### The longitudinal speed of sound, density and shear modulus of crystals of three elements

This table collects the calculated longitudinal speed of sound, density and shear modulus of 9 crystals of three elements. All values come from SevenNet-l3i5 calculations carried out in SevenNet.

```
crystal          longitudinal speed of sound (km/s)  density (g/cm³)  shear modulus (GPa)
KBrO4 (I4_1/a)                                3.055              2.9                  8.1
Cu2AgPt (R3m)                                 4.417             12.3                 47.1
Si3Pb3N8 (R3)                                 5.144              7.3                 38.1
SrTiO3 (R3m)                                  5.970              4.9                 41.4
GeSnN2 (R-3m)                                 6.408              7.0                 57.5
ZrHfN2 (P-6m2)                                6.581             10.3                134.1
ZrCrN2 (P4/mmm)                               7.265              6.5                 86.7
AlGa2N3 (I-4m2)                               7.769              5.1                 96.7
Ti3AlO6 (R3)                                  8.051              4.4                 62.2
```

There is a general tendency for a higher shear modulus to be accompanied by a higher longitudinal speed of sound. The tendency does not hold for ZrHfN2 and Ti3AlO6. Here the crystal with the higher shear modulus, ZrHfN2 (134.1 GPa against 62.2 GPa), has the lower longitudinal speed of sound (6.581 km/s against 8.051 km/s).